### Data set of sheets that contain bismuth: electron affinity, ionisation energy and minimum direct gap

Each row of the table is one of 11 sheets that contain bismuth, and the columns give its electron affinity, ionisation energy and minimum direct gap. The numbers were calculated in VASP 6.6.1 with r2SCAN+rVV10. The structures used here are not relaxed with the same method. They were relaxed earlier with PBE+D3(BJ).

```
crystal,form,electron affinity (eV),ionisation energy (eV),minimum direct gap (eV)
Bi5SbTe8Se,2 layers,4.467,5.08,0.611
BiSb3Te5Se,single layer,4.248,5.12,1.099
Bi2Te3,2 layers,4.366,5.12,0.757
BiSb3Te2Se4,2 layers,4.679,5.36,0.683
Bi2Te2S,single layer,4.389,5.63,1.569
Bi2TeSe2,3 layers,4.785,5.67,0.890
Bi2Se3,2 layers,5.050,5.78,0.732
Bi2Se2S,2 layers,5.067,5.82,0.749
BiSbSe2I2,2 layers,4.646,6.27,1.688
BiI3,3 layers,3.912,6.64,2.731
LiBiCl4,2 layers,4.495,7.75,3.496
```

LiBiCl4 has the largest minimum direct gap in the table, at 3.496 eV. The smallest minimum direct gap belongs to Bi5SbTe8Se, at 0.611 eV. Across the table, a higher ionisation energy tends to go with a larger minimum direct gap. Bi2Se3 and BiSb3Te5Se are an example where the tendency fails: the ionisation energy of Bi2Se3 is higher (5.78 eV against 5.12 eV), and still its minimum direct gap, 0.732 eV, is smaller than the 1.099 eV found for BiSb3Te5Se. Of the crystals in the table, 7 contain selenium. Their minimum direct gap averages 0.922 eV, while the other crystals average 2.138 eV.